### Films that contain selenium, with calculated minimum direct gap and electron affinity

CP2K 2026.2 was used to calculate the minimum direct gap and electron affinity of 10 films that contain selenium with PBE+D3(BJ), and the results were entered in the table. The geometries used here came from an earlier relaxation with PBE.

| crystal | crystal structure | film | minimum direct gap (eV) | electron affinity (eV) |
|---|---|---|---|---|
| CdHg4TeSe4(010) | Imm2 | 6.7 Å | 0.6 | 4.52 |
| Cu2GeSe3(100) | Imm2 | 4.0 Å | 0.7 | 4.11 |
| Bi2Se3(100) | Pnma | 17.5 Å | 1.1 | 4.38 |
| Ga4CdAs4Se(11-20) | R3m | 8.2 Å | 1.1 | 3.97 |
| ZnHgSe2(11-20) | P3m1 | 6.3 Å | 1.5 | 4.28 |
| Zn5TeSe2S2(100) | I-4m2 | 6.1 Å | 1.5 | 3.75 |
| Zn2CdSe3(11-20) | P3m1 | 8.3 Å | 1.6 | 4.14 |
| ZnCdSe2(11-20) | P3m1 | 4.2 Å | 2.4 | 3.63 |
| ZnCdTeSe(11-20) | P3m1 | 4.3 Å | 2.5 | 3.13 |
| Cs2SeC2SN2(100) | – | 8 Å, Se at the surface | 3.9 | 1.47 |

The largest minimum direct gap was calculated for Cs2SeC2SN2(100), at 3.9 eV, and the smallest minimum direct gap for CdHg4TeSe4(010), at 0.6 eV. A larger electron affinity mostly went together with a smaller minimum direct gap. Not every crystal followed this tendency. ZnHgSe2(11-20), with an electron affinity of 4.28 eV, had a larger electron affinity than Cu2GeSe3(100) (4.11 eV), yet its minimum direct gap of 1.5 eV was larger than the 0.7 eV of Cu2GeSe3(100). Zn2CdSe3(11-20) and Ga4CdAs4Se(11-20) likewise did not follow the tendency: with 4.14 eV against 3.97 eV, Zn2CdSe3(11-20) had the larger electron affinity, while its minimum direct gap was larger, at 1.6 eV against 1.1 eV for Ga4CdAs4Se(11-20).